This table collects calculated volume per atom and density for 8 crystals with the rock-salt structure. The method throughout is r2SCAN+rVV10, and the program is the unnamed code. Unlike the other columns, the mean atomic mass was not calculated but simply taken from the formula.

```
crystal  mean atomic mass (u)  volume per atom (Å³)  density (g/cm³)
PbTe                    167.4                  34.2             8.13
PbSe                    143.1                  28.9             8.21
PbS                     119.6                  26.2             7.58
EuS                      92.0                  24.8             6.16
NaB                      16.9                  19.0             1.48
TiC                      29.9                  10.1             4.93
AlN                      20.5                   8.2             4.16
HF                       10.0                   5.1             3.27
```

Among these crystals the volume per atom is largest for PbTe and smallest for HF, with values of 34.2 Å³ and 5.1 Å³. The volume per atom and the mean atomic mass tend to go together here. Where the volume per atom is larger, the mean atomic mass is mostly higher as well. NaB and TiC show an exception. The volume per atom is larger for NaB (19.0 Å³, against 10.1 Å³ for TiC), yet the mean atomic mass of NaB is lower: 16.9 u against 29.9 u. Consider PbS 26.2 Å³, PbSe 28.9 Å³, PbTe 34.2 Å³. Here one element moves down its group while the rest stay the same, and the volume per atom increases each time. Of the crystals listed, 3 contain lead. Their mean volume per atom is 29.8 Å³, while that of the others is 13.4 Å³.